Calculated formation energy, maximum zone-centre phonon frequency without LO shift, mean nearest-neighbour distance and density for a set of crystals that contain barium

Here we give the formation energy, maximum zone-centre phonon frequency without LO shift, mean nearest-neighbour distance and density for 13 crystals that contain barium. These are calculated values, obtained with SevenNet-l3i5 in SevenNet.

| crystal | formation energy (eV/atom) | max. phonon at Γ, no LO shift (cm⁻¹) | mean nearest-neighbour distance (Å) | density (g/cm³) |
|---|---|---|---|---|
| BaCa5 (C2/m) | 0.0106 | 138 | 3.969 | 2.06 |
| BaCa4Si3 (P4/mmm) | -0.4194 | 331 | 2.990 | 2.63 |
| Ba2CuTe3 (P-6) | -0.9349 | 199 | 2.801 | 4.13 |
| BaTiAl2O6 (R32) | -2.6578 | 780 | 1.929 | 5.03 |
| BaSc2ZrO6 (R32) | -3.1541 | 698 | 2.085 | 5.06 |
| Ba2LaNbSe6 (C2/m) | -1.5358 | 242 | 2.766 | 5.24 |
| Ba2SrTi3O9 (Cmmm) | -3.1000 | 704 | 2.160 | 5.60 |
| BaSrTiNbO6 (F-43m) | -2.9408 | 673 | 2.187 | 5.74 |
| Ba2YNbO6 (P4/mmm) | -2.9320 | 753 | 2.248 | 5.79 |
| BaNiCuAs2 (I-4m2) | -0.5939 | 205 | 2.617 | 6.60 |
| BaHfAl2O6 (I-42m) | -2.8833 | 672 | 2.032 | 7.06 |
| BaCaHf2O6 (Amm2) | -3.3351 | 769 | 2.160 | 7.30 |
| BaPt2Te3 (P4_12_12) | -0.7858 | 211 | 2.760 | 7.67 |

The highest formation energy in the table, 0.0106 eV/atom, is found for BaCa5. At the other end, BaCaHf2O6 has the lowest formation energy, -3.3351 eV/atom. Sorting the table by maximum zone-centre phonon frequency without LO shift shows the formation energy mostly decreasing as the maximum zone-centre phonon frequency without LO shift increases.

The trend has exceptions. BaTiAl2O6 has a higher maximum zone-centre phonon frequency without LO shift than BaSc2ZrO6 (780 cm⁻¹ against 698 cm⁻¹), yet its formation energy, -2.6578 eV/atom, is higher than that of BaSc2ZrO6, -3.1541 eV/atom. BaCa4Si3 and Ba2CuTe3 also go against the tendency: BaCa4Si3 has the higher maximum zone-centre phonon frequency without LO shift (331 cm⁻¹ against 199 cm⁻¹), yet its formation energy is higher than that of Ba2CuTe3 (-0.4194 eV/atom against -0.9349 eV/atom). For the other crystals the mean formation energy is -0.7099 eV/atom, whereas the 7 crystals that contain oxygen average -3.0004 eV/atom.